Listed here are the distance to the site's neighbours and change in volume per atom of 6 point defects in crystals that contain tellurium, as obtained from PBE+D3(BJ) calculations run in GPAW 26.7.0.

| crystal | crystal structure | defect | mean distance to neighbours (Å) | change in volume (%) |
|---|---|---|---|---|
| Bi3Te2S | P-3m1 | 25% B | 2.510 | -1.832 |
| WTe2 | Pmn2_1 | 12.5% Sb | 2.825 | -1.745 |
| Ga2TeSe | P3m1 | 12.5% Zn | 2.548 | -1.904 |
| Te | P3_121 | Bi-doped, cell of 27 atoms | 2.987 | -0.337 |
| Ga4Te3S | P3m1 | Ge-doped, −2% biaxial strain in the (0001) plane, cell of 32 atoms | 2.617 | -0.639 |
| Ga4TeSe3 | P3m1 | Sn-doped, cell of 32 atoms | 2.695 | 1.665 |

- The change in volume per atom ranges from -1.904 % for Ga2TeSe with 12.5% Zn to 1.665 % for Sn-doped Ga4TeSe3.
- If one sorts the crystals by distance to the site's neighbours, the change in volume per atom mostly increases along with it: a larger distance to the site's neighbours tends to come with a larger change in volume per atom.
- The tendency does not hold for WTe2 with 12.5% Sb and Ge-doped Ga4Te3S. With 2.825 Å against 2.617 Å, WTe2 with 12.5% Sb has the larger distance to the site's neighbours, but with -1.745 % against -0.639 %, its change in volume per atom is smaller.